Calculated mean nearest-neighbour distance, formation energy and effective electron mass of crystals of three elements

The following table gives calculated mean nearest-neighbour distance, formation energy and effective electron mass for 7 crystals of three elements. The calculations used r2SCAN+D3(BJ) as implemented in the unnamed code. The column for mean atomic mass reflects only the formula of each crystal, not any calculated property.

| crystal | mean atomic mass (u) | mean nearest-neighbour distance (Å) | formation energy (eV/atom) | electron mass (mₑ) |
|---|---|---|---|---|
| Sn4TeS7 (P3m1) | 69 | 2.60 | −0.52 | 0.442 |
| Zn6Se5S (P31m) | 68 | 2.39 | −0.85 | 0.142 |
| Ga8Se5S3 (P3m1) | 66 | 2.41 | −0.73 | 0.225 |
| Sr2SiO4 (I4/mmm) | 38 | 2.02 | −3.15 | 0.541 |
| ZrSi3S8 (P-3m1) | 36 | 2.35 | −0.90 | 0.365 |
| Li2SnF6 (P321) | 27 | 1.95 | −2.99 | 0.774 |
| Li2SiF6 (P321) | 17 | 1.75 | −3.41 | 0.659 |

A larger mean nearest-neighbour distance tends to go with a smaller effective electron mass, although not in every case. Take Sn4TeS7 and Zn6Se5S. The mean nearest-neighbour distance of Sn4TeS7 is larger, 2.60 Å against 2.39 Å, but its effective electron mass, 0.442 mₑ, is larger than that of Zn6Se5S, 0.142 mₑ. Of the entries, 4 contain sulfur. Their effective electron mass averages 0.293 mₑ, against 0.658 mₑ for the others.